# Table of density of states near the Fermi level, formation energy and mean nearest-neighbour distance: crystals of two elements

This page collects calculated values of density of states near the Fermi level, formation energy and mean nearest-neighbour distance for 15 crystals of two elements. All calculations were carried out in VASP with LDA.

```json
[
  {"crystal": "Pd2Ge", "structure": "P-62m", "DOS within 0.2 eV of the Fermi level (states/eV per atom)": 0.2, "formation energy (eV/atom)": -0.576, "mean nearest-neighbour distance (Å)": 2.4980},
  {"crystal": "HfP", "structure": "P6_3/mmc", "DOS within 0.2 eV of the Fermi level (states/eV per atom)": 0.2, "formation energy (eV/atom)": -1.407, "mean nearest-neighbour distance (Å)": 2.5516},
  {"crystal": "MoO2", "structure": "P4_2/mnm", "DOS within 0.2 eV of the Fermi level (states/eV per atom)": 0.3, "formation energy (eV/atom)": -2.345, "mean nearest-neighbour distance (Å)": 1.9442},
  {"crystal": "Al5In2", "structure": "C2/m", "DOS within 0.2 eV of the Fermi level (states/eV per atom)": 0.4, "formation energy (eV/atom)": 0.079, "mean nearest-neighbour distance (Å)": 2.7841},
  {"crystal": "Mg2Al5", "structure": "C2/m", "DOS within 0.2 eV of the Fermi level (states/eV per atom)": 0.4, "formation energy (eV/atom)": 0.016, "mean nearest-neighbour distance (Å)": 2.8208},
  {"crystal": "VRe", "structure": "CsCl type", "DOS within 0.2 eV of the Fermi level (states/eV per atom)": 0.5, "formation energy (eV/atom)": -0.355, "mean nearest-neighbour distance (Å)": 2.5899},
  {"crystal": "HgSe", "structure": "rock salt", "DOS within 0.2 eV of the Fermi level (states/eV per atom)": 0.5, "formation energy (eV/atom)": -0.123, "mean nearest-neighbour distance (Å)": 2.8160},
  {"crystal": "TaSi", "structure": "P6_3/mmc", "DOS within 0.2 eV of the Fermi level (states/eV per atom)": 0.8, "formation energy (eV/atom)": 0.292, "mean nearest-neighbour distance (Å)": 2.4632},
  {"crystal": "Ta3Cd2", "structure": "P4/mbm", "DOS within 0.2 eV of the Fermi level (states/eV per atom)": 0.8, "formation energy (eV/atom)": 0.655, "mean nearest-neighbour distance (Å)": 2.7064},
  {"crystal": "Au2Cl3", "structure": "R-3c", "DOS within 0.2 eV of the Fermi level (states/eV per atom)": 0.8, "formation energy (eV/atom)": -0.156, "mean nearest-neighbour distance (Å)": 2.5640},
  {"crystal": "Ni8W", "structure": "I4/mmm", "DOS within 0.2 eV of the Fermi level (states/eV per atom)": 1.1, "formation energy (eV/atom)": -0.102, "mean nearest-neighbour distance (Å)": 2.4458},
  {"crystal": "TiAl", "structure": "WC type", "DOS within 0.2 eV of the Fermi level (states/eV per atom)": 1.2, "formation energy (eV/atom)": -0.256, "mean nearest-neighbour distance (Å)": 2.8144},
  {"crystal": "CuRu", "structure": "P4/mmm", "DOS within 0.2 eV of the Fermi level (states/eV per atom)": 1.3, "formation energy (eV/atom)": 0.404, "mean nearest-neighbour distance (Å)": 2.5108},
  {"crystal": "Fe3Co4", "structure": "R-3m", "DOS within 0.2 eV of the Fermi level (states/eV per atom)": 1.6, "formation energy (eV/atom)": -0.013, "mean nearest-neighbour distance (Å)": 2.3734},
  {"crystal": "SmTe", "structure": "NiAs type", "DOS within 0.2 eV of the Fermi level (states/eV per atom)": 5.0, "formation energy (eV/atom)": -1.595, "mean nearest-neighbour distance (Å)": 3.1687}
]
```

In this set of crystals, the mean nearest-neighbour distance shows no clear dependence on the density of states near the Fermi level.